For 11 crystals of space group C2/m, the maximum atomic spin moments were calculated with PBE, using SIESTA 5.4.2. The values are collected below. The crystal structures were relaxed beforehand with PBEsol, a different method from the one used for these values. The mean atomic mass is not a calculated result. It follows directly from the formula.

| crystal | max. spin moment of an atom (μB) | mean atomic mass (u) |
|---|---|---|
| Ni2Pt3Ru | 0.6 | 133.95 |
| Ta2MnCrW2 | 0.9 | 139.42 |
| LiVS2 | 1.3 | 30.50 |
| Ti3CrN4 | 1.6 | 31.45 |
| Co6Ir | 1.7 | 77.97 |
| Fe4Ni | 2.5 | 56.41 |
| NaMnO2 | 3.5 | 27.48 |
| NaFeO2 | 3.8 | 27.71 |
| FeAgS2O8 | 4.0 | 29.65 |
| NaFeS2O8 | 4.0 | 22.58 |
| LiFeS2O8 | 4.0 | 21.24 |

On the whole, the mean atomic mass falls as the maximum atomic spin moment rises: where the maximum atomic spin moment is larger, the mean atomic mass tends to be lower. Compare Co6Ir and LiVS2: the maximum atomic spin moment is 1.7 μB for Co6Ir and 1.3 μB for LiVS2, while the mean atomic mass is 77.97 u and 30.50 u. So here the larger maximum atomic spin moment goes with the higher mean atomic mass. Taking only the 5 crystals that contain oxygen, the mean maximum atomic spin moment comes to 3.9 μB, against 1.4 μB for the remaining ones.